The surface energy, mean nearest-neighbour distance and density of states near the Fermi level of films with (110) faces

For this comparison I took 14 films with (110) faces and calculated their surface energy, mean nearest-neighbour distance and density of states near the Fermi level with PBE, using GPAW 26.7.0.

```
crystal        crystal structure    film  surface energy (J/m²)  mean nearest-neighbour distance (Å)  DOS within 0.2 eV of the Fermi level (states/eV per atom)
Si4C(110)                   C2/m   9.5 Å                   1.01                                2.118                                                        0.3
TiTaNbC3(110)               I4mm   8.9 Å                   1.46                                2.121                                                        0.3
CuSnAs2(110)               I-42d   6.2 Å                   0.50                                2.525                                                        0.3
InAu(110)                 P4/mmm  13.4 Å                   0.31                                2.977                                                        0.4
CoAuSi2(110)              Pmc2_1   9.0 Å                   1.12                                2.312                                                        0.4
AlCu(110)                 P4/mmm   6.2 Å                   1.14                                2.600                                                        0.4
NaBi(110)                 P4/mmm   9.7 Å                   0.27                                3.279                                                        0.4
CuSn4(110)                  Ccce  11.3 Å                   0.42                                2.702                                                        0.5
AlFeCo2(110)              P4/mmm   8.1 Å                   2.16                                2.419                                                        0.6
MnZn(110)              CsCl type  17.0 Å                   1.56                                2.587                                                        0.7
Hf2NiRu(110)             Heusler   9.1 Å                   1.71                                2.693                                                        0.7
Mo(110)                      bcc  11.1 Å                   2.86                                2.664                                                        0.8
AlFe3(110)                 Fm-3m   8.1 Å                   2.14                                2.456                                                        1.0
Nb(110)                      bcc   9.4 Å                   2.07                                2.766                                                        1.3
```

If I sort the table by surface energy, Mo(110) comes out on top at 2.86 J/m² and NaBi(110) at the bottom at 0.27 J/m². Crystals with a higher surface energy mostly turn out to have a higher density of states near the Fermi level as well. The rule does not hold for TiTaNbC3(110) compared with CuSn4(110). Its surface energy is higher (1.46 J/m² versus 0.42 J/m²), but its density of states near the Fermi level is lower (0.3 states/eV per atom versus 0.5 states/eV per atom). I found another exception in Si4C(110) and NaBi(110). Although Si4C(110) has the higher surface energy of the two, 1.01 J/m² versus 0.27 J/m², its density of states near the Fermi level is lower: 0.3 states/eV per atom against 0.4 states/eV per atom for NaBi(110). The 3 crystals that contain copper have a mean surface energy of 0.69 J/m², the others one of 1.52 J/m².